# Band gaps of crystals of space group P3m1

Using VASP with PBE, we calculated the band gaps for 11 crystals of space group P3m1. The table shows what came out. The mean atomic mass in the table is not a result of the calculations. It follows directly from the formula.

| crystal | band gap (eV) | mean atomic mass (u) |
|---|---|---|
| MgZn5S6 | 2.11 | 45.30 |
| Zn3BeSe4 | 1.59 | 65.13 |
| BeCd2S3 | 1.56 | 55.00 |
| Zn4SeS3 | 1.51 | 54.58 |
| Al2InN3 | 1.08 | 35.13 |
| ZnCdSeS | 0.58 | 72.21 |
| PbTe | 0.00 | 167.40 |
| WCl3F2 | 0.00 | 54.70 |
| BaMg3H4 | 0.00 | 26.78 |
| Ga3BSb2 | 0.00 | 77.25 |
| BP2 | 0.00 | 24.25 |

In this table the band gap and the mean atomic mass are not related in any clear way. One should expect the band gaps obtained with PBE to fall below the measured values in most cases.